Below are 8 films with (11-20) faces with their minimum direct gap, ionisation energy and surface energy. All values are calculated: r2SCAN+D3(BJ), run in the unnamed plane-wave code.

```
crystal          crystal structure   film  minimum direct gap (eV)  ionisation energy (eV)  surface energy (J/m²)
ScInN2(11-20)                 R-3m  8.2 Å                     0.31                    4.01                   2.65
GaHgSbTe(11-20)                R3m  4.4 Å                     1.73                    5.23                   0.35
Al2SbP(11-20)                  R3m  6.2 Å                     0.34                    5.31                   0.87
GaInAsP(11-20)                 R3m  6.2 Å                     1.03                    5.33                   0.88
NaAuSe(11-20)             P6_3/mmc  8.8 Å                     2.44                    5.40                   0.26
GaInP2(11-20)                 P3m1  4.0 Å                     2.25                    5.87                   0.68
ScAlO3(11-20)                  R3c  5.1 Å                     4.17                    6.72                   1.84
KClO3(11-20)                   R3m  8.6 Å                     5.83                    6.72                   0.27
```

A larger minimum direct gap tends to go with a higher ionisation energy, though not in every case. GaHgSbTe(11-20) and Al2SbP(11-20) go against this. GaHgSbTe(11-20) has the larger minimum direct gap (1.73 eV against 0.34 eV), yet its ionisation energy is lower: 5.23 eV against 5.31 eV. KClO3(11-20) has the largest minimum direct gap in the table, 5.83 eV. ScInN2(11-20) has the smallest, 0.31 eV.